## Table of Debye temperature and formation energy for crystals of space group R-3m that contain calcium

The table below lists the Debye temperature and formation energy of 6 crystals of space group R-3m that contain calcium, calculated with PET-OMat-S in UPET.

```
crystal,elastic Debye temperature (K),formation energy (eV/atom)
Ca2PCl,325,-1.745
Ca2PBr,293,-1.626
Ca3LiMgB3N6,718,-1.114
CaP2C,209,-0.072
SrCa,152,0.025
CaAs2C,142,0.205
```

Sorting the table by Debye temperature shows the formation energy generally decreasing, with some exceptions. Ca3LiMgB3N6 and Ca2PCl go against this tendency. Ca3LiMgB3N6 has the higher Debye temperature (718 K against 325 K), yet its formation energy is higher (-1.114 eV/atom against -1.745 eV/atom). Of the crystals listed, Ca3LiMgB3N6 has the highest Debye temperature (718 K) and CaAs2C the lowest (142 K).